This section looks at 8 point defects in crystals that contain oxygen. For each of them, the distance to the site's neighbours, maximum atomic spin moment and substitution energy were calculated with r2SCAN, using VASP.

| crystal | crystal structure | defect | mean distance to neighbours (Å) | max. spin moment of an atom (μB) | substitution energy (eV) |
|---|---|---|---|---|---|
| GeO2 | P4_12_12 | Co-doped, cell of 24 atoms | 1.780 | 3.21 | 3.4 |
| MgRh2O4 | spinel | Cr-doped, cell of 28 atoms | 2.009 | 2.86 | −3.9 |
| LiLa2FeO6 | R-3 | Ir-doped, cell of 40 atoms | 1.955 | 2.50 | 2.1 |
| MgZn2O3 | P3m1 | Cu-doped, cell of 24 atoms | 1.987 | 0.62 | 2.6 |
| HfGeO4 | I4_1/a | N-doped, cell of 24 atoms | 1.821 | 0.57 | 4.8 |
| YScO3 | R32 | N-doped, cell of 30 atoms | 2.309 | 0.56 | 5.4 |
| ScAlO3 | R32 | Ge-doped, cell of 40 atoms | 2.073 | 0.33 | 5.9 |
| Ba2CaWO6 | I4/m | K-doped, cell of 30 atoms | 3.024 | 0.10 | 4.7 |

The distance to the site's neighbours ranges from 1.780 Å for Co-doped GeO2 up to 3.024 Å for K-doped Ba2CaWO6. In most cases, a crystal with a larger maximum atomic spin moment has a smaller distance to the site's neighbours. An exception is Cr-doped MgRh2O4: its maximum atomic spin moment is larger than that of N-doped HfGeO4 (2.86 μB against 0.57 μB), yet its distance to the site's neighbours is larger (2.009 Å against 1.821 Å). The energies of the defects are for the neutral case, where atoms are exchanged with the pure elements.